For 7 crystals of four elements I calculated the maximum atomic spin moment and formation energy with rev-vdW-DF2, using VASP, and collected the results below.

```
crystal,max. spin moment of an atom (μB),formation energy (eV/atom)
HfVPtSe6 (P3m1),1.36,-0.77
CrTl2Ni3Se4 (P-4m2),2.65,-0.27
Sr2FeClO3 (P4/nmm),3.42,-2.47
AlFeBi2O6 (Pmm2),3.90,-1.81
Cr2SeBr2O (Pmm2),3.07,-0.88
CoRuSb2O6 (P4mm),2.54,-1.02
Mo2GePbTe6 (R3),1.87,0.04
```

On the whole, maximum atomic spin moment goes down as formation energy goes up: where the formation energy is higher, the maximum atomic spin moment tends to be smaller. Compare CrTl2Ni3Se4 and HfVPtSe6: CrTl2Ni3Se4 has a formation energy of -0.27 eV/atom and HfVPtSe6 one of -0.77 eV/atom, so CrTl2Ni3Se4 has the higher formation energy. Its maximum atomic spin moment is larger, though: 2.65 μB for CrTl2Ni3Se4, 1.36 μB for HfVPtSe6. Splitting the table: 4 crystals contain oxygen, and their mean formation energy is -1.55 eV/atom, against -0.33 eV/atom for the remaining ones. The formation energy runs from -2.47 eV/atom for Sr2FeClO3 up to 0.04 eV/atom for Mo2GePbTe6.